This table gathers distance to the site's neighbours and change in volume per atom for 16 sulfur-doped crystals that contain nitrogen. All of them came from PET-OMat-S calculations run in UPET.

| crystal | crystal structure | defect | mean distance to neighbours (Å) | change in volume (%) |
|---|---|---|---|---|
| Al2PN | P3m1 | S-doped, cell of 36 atoms | 2.3334 | −0.349 |
| ZnSiN2 | P3m1 | S-doped, +3.6% biaxial strain in the (0001) plane, cell of 36 atoms | 2.0869 | 1.394 |
| NbN | I4_1md | S-doped, cell of 36 atoms | 2.3718 | 2.345 |
| Mg2AsN3 | Cmc2_1 | S-doped, cell of 48 atoms | 2.2119 | 2.364 |
| Zr3Hf3C2N2 | Pm | S-doped, cell of 30 atoms | 2.4657 | 2.609 |
| HfWN2 | Pmm2 | S-doped, cell of 32 atoms | 2.3702 | 2.783 |
| YScInN3 | P-3m1 | S-doped, cell of 36 atoms | 2.5751 | 3.040 |
| ZrN | rock salt | S-doped, cell of 32 atoms | 2.4920 | 3.119 |
| Sc3AlGa2N6 | Cm | S-doped, cell of 36 atoms | 2.4139 | 3.296 |
| GaAlN2 | P-4m2 | S-doped, cell of 32 atoms | 2.2601 | 3.489 |
| MnCN2 | R-3m | S-doped, cell of 32 atoms | 1.5818 | 3.555 |
| ZrTi2CN2 | I4mm | S-doped, cell of 30 atoms | 2.4080 | 3.853 |
| Si3N4 | I-43d | S-doped, cell of 28 atoms | 2.1110 | 4.186 |
| ScAl2InN4 | R3m | S-doped, cell of 32 atoms | 2.3964 | 4.256 |
| Ge2SiN4 | P2_1/m | S-doped, cell of 28 atoms | 2.2106 | 4.376 |
| Zn3BN3 | P4/mmm | S-doped, cell of 28 atoms | 2.3680 | 5.019 |

In this table, the change in volume per atom and the distance to the site's neighbours showed no clear relation to each other. At one end of the range was S-doped YScInN3, with a distance to the site's neighbours of 2.5751 Å. At the other was S-doped MnCN2, with 1.5818 Å. Among the 3 crystals that contain scandium, the distance to the site's neighbours averaged 2.4618 Å, against 2.2516 Å among the rest.